# Crystals that contain palladium and their degree of spin polarisation near the Fermi level and density of states near the Fermi level

The degree of spin polarisation near the Fermi level and density of states near the Fermi level of 8 crystals that contain palladium were calculated with r2SCAN in VASP 6.6.1, and the results are collected in the following table. The crystal structures used here had previously been relaxed with PBEsol. Unlike the other columns, the mean atomic mass is determined by the formula alone and was not calculated.

```
crystal     structure  degree of spin polarisation (%)  mean atomic mass (u)  DOS within 0.2 eV of the Fermi level (states/eV per atom)
Ni6PdPt        P4/mmm                             76.4                    82                                                      1.236
Fe4Co2NiPd       P4mm                             60.3                    63                                                      0.614
VNiPd          P4/nmm                             58.6                    72                                                      0.847
Fe2PdPt        P4/mmm                             54.3                   103                                                      0.574
Ni3Pd2Pt3        P4mm                             50.7                   122                                                      0.941
MnFe3CoPd3      P-4m2                             49.6                    75                                                      0.507
Mn2CoPd        P4/mmm                             37.7                    69                                                      0.340
Li4In2CoPd        R3m                             12.9                    53                                                      0.359
```

With 76.4 %, Ni6PdPt has the highest degree of spin polarisation near the Fermi level of all entries, whereas the degree of spin polarisation near the Fermi level of Li4In2CoPd, 12.9 %, is the lowest. A higher density of states near the Fermi level is, for most entries, accompanied by a higher degree of spin polarisation near the Fermi level. This does not apply to every pair. Ni3Pd2Pt3 has a higher density of states near the Fermi level than Fe4Co2NiPd (0.941 states/eV per atom and 0.614 states/eV per atom) and nevertheless a lower degree of spin polarisation near the Fermi level (50.7 % and 60.3 %). The mean degree of spin polarisation near the Fermi level is 61.5 % for the 4 crystals that contain nickel and 38.6 % for all other crystals in the table.